**Band gaps for crystals with the wurtzite structure**

Using SCAN as implemented in GPAW 26.7.0, the band gaps were calculated for 11 crystals with the wurtzite structure. The results are shown below. These calculations start from structures that had already been relaxed with PBEsol. Unlike the other columns, the mean atomic mass comes straight from the formula and not from the calculations.

| crystal | band gap (eV) | mean atomic mass (u) |
|---|---|---|
| BN | 5.7 | 12.4 |
| MgO | 4.1 | 20.2 |
| AlN | 4.9 | 20.5 |
| ZnO | 1.2 | 40.7 |
| GaN | 2.4 | 41.9 |
| ZnS | 2.8 | 48.7 |
| SnC | 1.1 | 65.4 |
| CdS | 1.6 | 72.2 |
| SiSn | 0.4 | 73.4 |
| InSb | 0.0 | 118.3 |
| TaAs | 0.0 | 127.9 |

The band gap decreases steadily down the group: BN 5.7 eV, AlN 4.9 eV, GaN 2.4 eV. Crystals with a higher mean atomic mass mostly have a smaller band gap. A case that runs against it is ZnS, whose mean atomic mass of 48.7 u exceeds the 40.7 u of ZnO, while its band gap of 2.8 eV is larger than the value for ZnO, 1.2 eV. A mean band gap of 4.3 eV is found for the 3 crystals that contain nitrogen, and one of 1.4 eV for the rest.